Calculated distance to the site's neighbours and density of states near the Fermi level of point defects in crystals that contain selenium

We calculated the distance to the site's neighbours and density of states near the Fermi level of 9 point defects in crystals that contain selenium with r2SCAN, using GPAW, and the results are collected in the following table.

| crystal | crystal structure | defect | mean distance to neighbours (Å) | DOS within 0.4 eV of the Fermi level (states/eV per atom) |
|---|---|---|---|---|
| SnTeSe | – | 25% I, sheet | 3.165 | 0.275 |
| ZrPtTe2Se2 | – | 25% Bi, sheet | 2.866 | 0.261 |
| NbWSe4 | – | 25% Bi, sheet | 2.830 | 0.277 |
| NbSeS | – | 25% Bi, sheet | 2.800 | 0.297 |
| HfSnSe2S2 | – | 25% Cl, sheet | 2.774 | 0.179 |
| Hf2TeSe2S | – | 25% Nb, sheet | 2.655 | 0.347 |
| Cu2SeBr | R3m | 25% Cl | 2.422 | 0.542 |
| PdPtTe2Se2 | Pm | P-doped, cell of 24 atoms | 2.391 | 0.310 |
| TlCu2Se2 | I4/mmm | 25% S | 2.335 | 0.513 |

The density of states near the Fermi level is highest for Cu2SeBr with 25% Cl (0.542 states/eV per atom) and lowest for HfSnSe2S2 with 25% Cl (0.179 states/eV per atom). The data indicate an inverse tendency: where the density of states near the Fermi level is higher, the distance to the site's neighbours is mostly smaller. Not all crystals follow this pattern. The density of states near the Fermi level is higher for SnTeSe with 25% I (0.275 states/eV per atom) than for HfSnSe2S2 with 25% Cl (0.179 states/eV per atom), whereas the distance to the site's neighbours of SnTeSe with 25% I (3.165 Å) is larger than that of HfSnSe2S2 with 25% Cl (2.774 Å).